Crystals of space group P2_1/m and their density, density of states near the Fermi level and mean nearest-neighbour distance

For 8 crystals of space group P2_1/m we ran PBE calculations in Quantum ESPRESSO. The table shows the resulting density, density of states near the Fermi level and mean nearest-neighbour distance.

```
crystal	density (g/cm³)	DOS within 0.2 eV of the Fermi level (states/eV per atom)	mean nearest-neighbour distance (Å)
CaSb2	5.48	0.34	3.11
Ni2Pt	13.64	1.57	2.54
Zr2CoP	6.77	0.84	2.49
PdPtSi2	9.76	0.27	2.44
NiPdGe2	8.48	0.35	2.42
NiPtGe2	10.82	0.38	2.42
Ti2SiC	4.34	0.52	2.17
HfTiB2	8.63	0.51	2.14
```

The density of states near the Fermi level ranges from 0.27 states/eV per atom for PdPtSi2 up to 1.57 states/eV per atom for Ni2Pt. We do not see any clear link between density of states near the Fermi level and density for these crystals. The density of states near the Fermi level of Ti2SiC (0.52 states/eV per atom) is very close to that of HfTiB2 (0.51 states/eV per atom). Their density, 4.34 g/cm³ and 8.63 g/cm³, is clearly different.